## Results for point defects in crystals that contain oxygen: maximum atomic spin moment and maximum gap near the Fermi level

Below are calculated maximum atomic spin moment and maximum gap near the Fermi level for 14 point defects in crystals that contain oxygen. The values come from LDA calculations run in CP2K 2026.2. All calculations start from structures previously relaxed with PBEsol.

| crystal | crystal structure | defect | max. spin moment of an atom (μB) | max. gap near the Fermi level (eV) |
|---|---|---|---|---|
| K2V2MnO7 | P-42_1m | Ti-doped, cell of 24 atoms | 4.4 | 0.48 |
| ScFeBi2O6 | R3 | Cd-doped, cell of 30 atoms | 4.1 | 0.48 |
| TiMnO3 | R3c | Bi-doped, cell of 40 atoms | 4.5 | 0.58 |
| MgZn3O4 | Cm | Mn-doped, cell of 48 atoms | 4.6 | 0.64 |
| RbAgO | I4/mmm | Co-doped, cell of 36 atoms | 1.8 | 0.80 |
| ZrMnO3 | R-3 | H interstitial, cell of 41 atoms | 4.7 | 0.80 |
| MnGeO3 | R-3 | Bi-doped, cell of 40 atoms | 4.7 | 0.82 |
| ZnSiO3 | Imm2 | N-doped, cell of 30 atoms | 0.7 | 1.72 |
| ScBO3 | R-3c | 25% Sn | 0.5 | 2.14 |
| Al3GaO6 | Cm | far pair of N dopants, cell of 30 atoms | 0.9 | 2.24 |
| Mg2ZnO3 | P-3m1 | Zn vacancy, +3% biaxial strain in the (0001) plane, cell of 23 atoms | 0.2 | 2.89 |
| Mg2TiGeO6 | R3 | Mg vacancy (site 2 of 2), cell of 39 atoms | 0.4 | 2.98 |
| Si3GeO8 | C2/m | N-doped, cell of 36 atoms | 0.8 | 2.99 |
| MgH4C4O4 | C2 | H interstitial, cell of 27 atoms | 0.7 | 3.90 |

Where the maximum gap near the Fermi level is larger, the maximum atomic spin moment is usually smaller. Compare Bi-doped MnGeO3 and Cd-doped ScFeBi2O6: maximum gap near the Fermi level 0.82 eV and 0.48 eV, maximum atomic spin moment 4.7 μB and 4.1 μB. Despite the larger maximum gap near the Fermi level, Bi-doped MnGeO3 has the larger maximum atomic spin moment. Crystals that contain manganese, 4 in total, average 4.6 μB in maximum atomic spin moment. The remaining crystals average 1.5 μB.